## Calculated maximum gap near the Fermi level and distance to the site's neighbours of point defects in crystals that contain tellurium

We begin with a table of 13 point defects in crystals that contain tellurium. It shows the maximum gap near the Fermi level and distance to the site's neighbours of each crystal, calculated in GPAW with PBE.

\begin{tabular}{lrrrr}
\hline
crystal & crystal structure & defect & max. gap near the Fermi level (eV) & mean distance to neighbours (Å) \\
\hline
K2Te & Immm & Sb-doped, +1\% biaxial strain in the (110) plane, cell of 24 atoms & 1.2 & 3.621 \\
ZnTe & I-4m2 & 25\% I, −1.2\% biaxial strain in the (001) plane & 0.9 & 2.893 \\
Zn4Te3S & P-43m & 6.25\% Cu & 0.9 & 2.531 \\
Ga2TeSe & – & 25\% Sb, sheet & 0.8 & 2.710 \\
MgCd5Te3S3 & Pm & 20\% Al & 0.7 & 2.606 \\
PtTe2 & – & 8.33\% In, sheet & 0.7 & 2.967 \\
Bi3SbTe6 & – & As-doped, sheet, cell of 20 atoms & 0.6 & 3.116 \\
SnBiSbTe4 & – & I-doped, sheet, cell of 28 atoms & 0.6 & 3.362 \\
BiSbTe2Se & – & Cl-doped, sheet, cell of 20 atoms & 0.5 & 3.154 \\
Tl3SbTe3 & R3m & 16.7\% Zn & 0.4 & 3.913 \\
K2MnTe2 & Ibam & 12.5\% Sb & 0.4 & 2.667 \\
MgCd2Te2S & Imm2 & 25\% Al, +2\% biaxial strain in the (100) plane & 0.3 & 2.508 \\
Pb2TeS & R-3m & 14.3\% Se, −1.5\% biaxial strain in the (0001) plane & 0.3 & 3.089 \\
\hline
\end{tabular}

If we compare distance to the site's neighbours and maximum gap near the Fermi level, no consistent pattern emerges in this set. A similar distance to the site's neighbours does not imply a similar maximum gap near the Fermi level, as Zn4Te3S with 6.25% Cu (2.531 Å, 0.9 eV) and MgCd2Te2S with 25% Al (2.508 Å, 0.3 eV) show.